The table lists the volume per atom, density and minimum direct gap of 11 crystals that contain zirconium, as calculated with r2SCAN+rVV10 in VASP. The mean atomic mass is not a calculated result but follows from the formula.

```
crystal                    mean atomic mass (u)  volume per atom (Å³)  density (g/cm³)  minimum direct gap (eV)
Sr2ZrTiO6 (Pmm2)                           41.0                  13.2            5.169                    3.207
ZrGeO3 (I4/m)                              42.4                  15.4            4.583                    2.111
SrZrO3 (P4mm)                              45.4                  14.2            5.292                    4.220
ZrS2 (R-3m)                                51.8                  25.0            3.438                    1.845
ZrPCl (P3m1)                               52.5                  23.9            3.651                    2.242
BaZrO3 (cubic perovskite)                  55.3                  14.9            6.182                    3.920
ZrHfO4 (I-4m2)                             55.6                  14.0            6.584                    4.849
Zr2SeS3 (P3m1)                             59.6                  23.5            4.217                    1.034
Zr2Sn2SeS7 (P3m1)                          60.3                  23.4            4.277                    1.383
Zr2As2S (P-3m1)                            72.9                  23.3            5.189                    0.984
Zr2Se3S (Cm)                               75.2                  25.0            4.989                    0.756
```

The minimum direct gap ranges from 0.756 eV for Zr2Se3S to 4.849 eV for ZrHfO4. Where the volume per atom is larger, the minimum direct gap is usually smaller. An exception is ZrS2: its volume per atom is larger than that of Zr2As2S (25.0 Å³ against 23.3 Å³), yet its minimum direct gap is larger (1.845 eV against 0.984 eV). The tendency is likewise not followed by SrZrO3 when compared with Sr2ZrTiO6. With 14.2 Å³ against 13.2 Å³, the volume per atom of SrZrO3 is larger, while its minimum direct gap of 4.220 eV is larger than the minimum direct gap of 3.207 eV found for Sr2ZrTiO6.